**The effective electron mass and band gap of some crystals that contain oxygen**

For 12 crystals that contain oxygen, we worked out the effective electron mass and band gap. The method was r2SCAN, and the program was VASP 6.6.1. The table shows the values. The crystal structures were relaxed with PBEsol before these calculations. The mean atomic mass is fixed by the formula. The calculations do not change it.

```
crystal     structure  electron mass (mₑ)  band gap (eV)  mean atomic mass (u)
ZrHfPb2O6        Amm2                0.33          2.625                  78.0
Cs2TaNbO6      P4/mmm                0.43          1.687                  63.6
BaCaSn2O6      P4/mmm                0.22          1.936                  51.1
CrAgMoBiO8        I-4                1.75          1.321                  49.4
InGaZnO4          R3m                0.22          1.719                  44.8
Zr2HfSiO8        R-3m                1.37          2.801                  43.1
MgZn2CdO4        Amm2                0.23          1.143                  41.4
ZnAlInO4          R3m                0.28          2.411                  38.7
SnSiO4           Pnc2                0.29          3.172                  35.1
GeCN2O             Cc                0.68          4.531                  25.7
Li3Al2GaO6       C2/m                0.53          6.043                  20.0
SiO2               P1                0.67          6.288                  20.0
```

The band gap is largest for SiO2, at 6.288 eV. It is smallest for MgZn2CdO4, at 1.143 eV. Crystals with a larger band gap mostly have a lower mean atomic mass. This is a trend, not a strict rule. An exception is ZrHfPb2O6. Its band gap is larger than that of MgZn2CdO4, at 2.625 eV against 1.143 eV. Its mean atomic mass is higher, though, at 78.0 u against 41.4 u.